# Computed effective electron mass and band gap of crystals of space group P-1

The table below lists the effective electron mass and band gap of 11 crystals of space group P-1. All values were calculated with r2SCAN+D3(BJ) in the unnamed code.

| crystal | electron mass (mₑ) | band gap (eV) |
|---|---|---|
| As2H2C9S2Cl2 | 2.91 | 0.93 |
| H2SeC10O2F4 | 1.08 | 3.16 |
| H12C11S | 3.67 | 2.83 |
| C4S3Br4 | 1.50 | 1.52 |
| H5C5N3O | 2.19 | 2.52 |
| TeH5C5N3 | 1.32 | 1.35 |
| SiGeSn2O8 | 0.27 | 2.50 |
| H16C11O2 | 1.01 | 3.15 |
| TeH2C6S2I2 | 0.65 | 0.64 |
| SnH22C16Br6N2F2 | 2.57 | 2.51 |
| H5C5SN3 | 2.43 | 2.11 |

Among these crystals, H12C11S reaches the largest effective electron mass. The crystal with the smallest effective electron mass is SiGeSn2O8. Sorting the crystals by effective electron mass leaves their band gaps without a recognizable pattern. A mean effective electron mass of 1.14 mₑ holds for the 4 crystals that contain oxygen. The rest have a mean of 2.15 mₑ.